# Films with (001) faces that contain sulfur compared by minimum direct gap and mean nearest-neighbour distance

The following 9 films with (001) faces that contain sulfur were calculated with PBE, using CP2K 2026.2. For each crystal the table shows the minimum direct gap and mean nearest-neighbour distance.

```
crystal	crystal structure	film	minimum direct gap (eV)	mean nearest-neighbour distance (Å)
Si5S2O8(001)	–	9 Å, S at the surface	3.374	1.674
Ca3Mo3S4O8(001)	–	8 Å, S at the surface	1.493	1.977
Ti3S2O4(001)	–	7 Å, S at the surface	1.056	2.019
Hf3S2O4(001)	–	8 Å, S at the surface	2.191	2.116
Co2SbAsS2(001)	P2_1	17.2 Å	0.421	2.310
PtSnS(001)	P2_13	6.1 Å	0.891	2.422
Sn2Pb3S5(001)	–	15 Å, Sn at the surface	0.485	2.820
PbS(001)	–	15 Å, Pb at the surface	0.585	2.882
Pb3Se2S(001)	Immm	19.6 Å	0.295	2.962
```

- The mean nearest-neighbour distance ranges from 1.674 Å for Si5S2O8(001) to 2.962 Å for Pb3Se2S(001).
- Crystals with a larger mean nearest-neighbour distance mostly have a smaller minimum direct gap, though this is a tendency and not a strict rule.
- PbS(001) and Co2SbAsS2(001) go against this trend. PbS(001) has the larger mean nearest-neighbour distance of the two (2.882 Å against 2.310 Å), yet its minimum direct gap (0.585 eV) is larger than that of Co2SbAsS2(001) (0.421 eV).